Summary of volume per atom, density and formation energy for crystals that contain phosphorus

The table lists the volume per atom, density and formation energy of 8 crystals that contain phosphorus, calculated with PBE in VASP. The mean atomic mass came from the formula, not from the calculations.

| crystal | structure | volume per atom (Å³) | mean atomic mass (u) | density (g/cm³) | formation energy (eV/atom) |
|---|---|---|---|---|---|
| Ag3Bi2PSe6 | P-3m1 | 23.6 | 103.86 | 7.310 | -0.13 |
| Ga2In2As3P | C2 | 25.7 | 78.10 | 5.044 | -0.29 |
| Al2Ga2AsP3 | Fmm2 | 21.5 | 45.16 | 3.486 | -0.49 |
| Ga4SbAs2P | Pm | 24.4 | 72.68 | 4.937 | -0.28 |
| Ca3Ag3AsP2 | P-6 | 20.7 | 64.52 | 5.173 | -0.78 |
| Ga3InAsP3 | Cm | 22.9 | 61.48 | 4.467 | -0.35 |
| Al5GaSb5P | Pm | 28.4 | 70.37 | 4.109 | -0.21 |
| In3SbP2 | I-4m2 | 29.6 | 88.03 | 4.933 | -0.15 |

For volume per atom, the extremes were In3SbP2 at 29.6 Å³ and Ca3Ag3AsP2 at 20.7 Å³. A higher formation energy tended to go with a larger volume per atom. Ag3Bi2PSe6 and Ga2In2As3P went against this. Ag3Bi2PSe6 had the higher formation energy, -0.13 eV/atom against -0.29 eV/atom, but its volume per atom, 23.6 Å³, was smaller than the 25.7 Å³ of Ga2In2As3P. Across the table, the 3 crystals that contain antimony had a mean volume per atom of 27.5 Å³, and the others one of 22.9 Å³.